### Results for crystals with the rock-salt structure, lattice parameter a, elastic constant C11 and Young's modulus

Here are lattice parameter a, elastic constant C11 and Young's modulus for 9 crystals with the rock-salt structure. Every value was calculated with PBE+SOC, using the unnamed code.

<table>
<tr><th>crystal</th><th>a (Å)</th><th>C11 (GPa)</th><th>Young's modulus (GPa)</th></tr>
<tr><td>ScN</td><td>4.5114</td><td>388</td><td>372</td></tr>
<tr><td>NbC</td><td>4.4847</td><td>660</td><td>496</td></tr>
<tr><td>HfC</td><td>4.6468</td><td>501</td><td>435</td></tr>
<tr><td>TlBr</td><td>6.7515</td><td>35</td><td>17</td></tr>
<tr><td>TlCl</td><td>6.5139</td><td>37</td><td>18</td></tr>
<tr><td>TlI</td><td>7.0963</td><td>32</td><td>16</td></tr>
<tr><td>HfN</td><td>4.5460</td><td>576</td><td>389</td></tr>
<tr><td>TiC</td><td>4.3327</td><td>513</td><td>434</td></tr>
<tr><td>NbN</td><td>4.4215</td><td>639</td><td>318</td></tr>
</table>

In general, a larger lattice parameter a goes with a lower elastic constant C11 in this table. NbC goes against this: its lattice parameter a is larger than that of TiC (4.4847 Å against 4.3327 Å), yet its elastic constant C11 is higher, 660 GPa against 513 GPa. Mean lattice parameter a: 6.7872 Å for the 3 crystals that contain thallium, 4.4905 Å for all the others. TlI has the largest lattice parameter a here (7.0963 Å), and TiC the smallest (4.3327 Å).